Calculations with PBEsol in GPAW provided the work function, mean nearest-neighbour distance, surface energy and density of states near the Fermi level of 10 films that contain magnesium, which are presented in the following table.

| crystal | crystal structure | film | work function (eV) | mean nearest-neighbour distance (Å) | surface energy (J/m²) | DOS within 0.2 eV of the Fermi level (states/eV per atom) |
|---|---|---|---|---|---|---|
| MgCu2O3(010) | Pmmn | 4.7 Å | 5.723 | 2.0144 | 1.469 | 1.0 |
| MgPd3(111) | Cu3Au type | 9.0 Å | 4.629 | 2.7394 | 1.453 | 0.9 |
| LiMgPdSn(110) | F-43m | 6.8 Å | 3.996 | 2.7055 | 0.976 | 0.4 |
| Mg2Cu2SnSb(100) | Pmn2_1 | 8.7 Å | 4.280 | 2.6118 | 0.967 | 0.4 |
| BaMg2Ge2(100) | I4/mmm | 6.9 Å | 3.569 | 2.7941 | 0.946 | 0.5 |
| MgZn2(001) | C2/c | 4.8 Å | 3.928 | 2.7265 | 0.639 | 0.4 |
| BaMg2Pb2(100) | P4/nmm | 9.9 Å | 3.519 | 3.0475 | 0.639 | 0.4 |
| LiMgSn(110) | half-Heusler | 6.7 Å | 3.482 | 2.7237 | 0.612 | 0.6 |
| Li5Mg(10-10) | P-62m | 9.1 Å | 3.020 | 2.9945 | 0.545 | 0.6 |
| MgBi(11-20) | WC type | 3.6 Å | 3.834 | 2.9133 | 0.359 | 0.4 |

Among the crystals in the table, BaMg2Pb2(100) has the largest mean nearest-neighbour distance, at 3.0475 Å, and MgCu2O3(010) has the smallest mean nearest-neighbour distance, at 2.0144 Å. For most pairs of crystals in the table, the one with the larger mean nearest-neighbour distance has the smaller work function. An exception is MgBi(11-20). Its mean nearest-neighbour distance (2.9133 Å) is larger than that of LiMgSn(110) (2.7237 Å), yet its work function, 3.834 eV, is larger than the 3.482 eV of LiMgSn(110). For MgPd3(111) the mean nearest-neighbour distance is 2.7394 Å, for LiMgSn(110) it is 2.7237 Å, practically the same. Their work function, however, is 4.629 eV and 3.482 eV respectively.